The mean nearest-neighbour distance and Fermi velocity of crystals that contain lithium

The values in the table below are the mean nearest-neighbour distance and Fermi velocity of 9 crystals that contain lithium, calculated with PBE+D3(BJ) using CP2K 2026.2.

```json
[
  {"crystal": "Ca2LiIn (Heusler)", "mean nearest-neighbour distance (Å)": 3.297, "mean Fermi velocity (×10⁵ m/s)": 3.741},
  {"crystal": "LiPb (CsCl type)", "mean nearest-neighbour distance (Å)": 3.041, "mean Fermi velocity (×10⁵ m/s)": 14.689},
  {"crystal": "LiMg (CsCl type)", "mean nearest-neighbour distance (Å)": 2.919, "mean Fermi velocity (×10⁵ m/s)": 10.450},
  {"crystal": "LiInAg2 (Heusler)", "mean nearest-neighbour distance (Å)": 2.822, "mean Fermi velocity (×10⁵ m/s)": 12.728},
  {"crystal": "Li3Ag (Fm-3m)", "mean nearest-neighbour distance (Å)": 2.715, "mean Fermi velocity (×10⁵ m/s)": 7.764},
  {"crystal": "LiAu2 (P6/mmm)", "mean nearest-neighbour distance (Å)": 2.701, "mean Fermi velocity (×10⁵ m/s)": 11.920},
  {"crystal": "LiAg2 (P6/mmm)", "mean nearest-neighbour distance (Å)": 2.698, "mean Fermi velocity (×10⁵ m/s)": 11.407},
  {"crystal": "LiZn (Fd-3m)", "mean nearest-neighbour distance (Å)": 2.601, "mean Fermi velocity (×10⁵ m/s)": 10.364},
  {"crystal": "LiBTe2 (P3m1)", "mean nearest-neighbour distance (Å)": 2.322, "mean Fermi velocity (×10⁵ m/s)": 3.775}
]
```

No crystal in the table has a mean nearest-neighbour distance above that of Ca2LiIn, which is 3.297 Å, or below that of LiBTe2, which is 2.322 Å. Between the Fermi velocity and the mean nearest-neighbour distance I can see no clear relation in this table. With a Fermi velocity of 3.741 ×10⁵ m/s, Ca2LiIn is almost level with LiBTe2 at 3.775 ×10⁵ m/s, but the mean nearest-neighbour distance is 3.297 Å for Ca2LiIn and 2.322 Å for LiBTe2.